# Calculated density and effective hole mass of crystals that contain germanium

Below are 15 crystals that contain germanium with their density and effective hole mass. The values come from calculations with PBEsol, run in GPAW.

| crystal | structure | density (g/cm³) | hole mass (mₑ) |
|---|---|---|---|
| BaGeO3 | P6_3mc | 6.0 | 2.123 |
| TiGeO4 | I-4m2 | 4.6 | 1.823 |
| Ge2N2O | Cc | 4.7 | 1.814 |
| HfTiGe2O8 | C2/m | 6.6 | 1.746 |
| ZnCd3Si2Ge2O12 | P1 | 6.9 | 1.706 |
| GeSnO4 | P-42_1m | 6.6 | 1.430 |
| TiGe3O6 | P4/mmm | 5.5 | 1.421 |
| SiGeSn2O8 | Imm2 | 6.2 | 1.362 |
| TiGeC2 | P3m1 | 4.8 | 1.284 |
| Cs3LiGe4 | Pnma | 4.2 | 0.785 |
| Si9Ge | I-4 | 2.7 | 0.208 |
| Si5Ge | P2_1/m | 2.9 | 0.200 |
| Be2SiGeAs4 | I-4 | 4.5 | 0.196 |
| Si3Ge2 | Cm | 3.6 | 0.163 |
| SiGe | P2_1/m | 3.9 | 0.144 |

The density and the effective hole mass tend to rise together. A higher density mostly goes with a larger effective hole mass. Compare SiGeSn2O8 and TiGeO4. SiGeSn2O8 has a higher density, 6.2 g/cm³ against 4.6 g/cm³. Yet its effective hole mass is smaller, 1.362 mₑ against 1.823 mₑ. The density is highest for ZnCd3Si2Ge2O12 (6.9 g/cm³) and lowest for Si9Ge (2.7 g/cm³).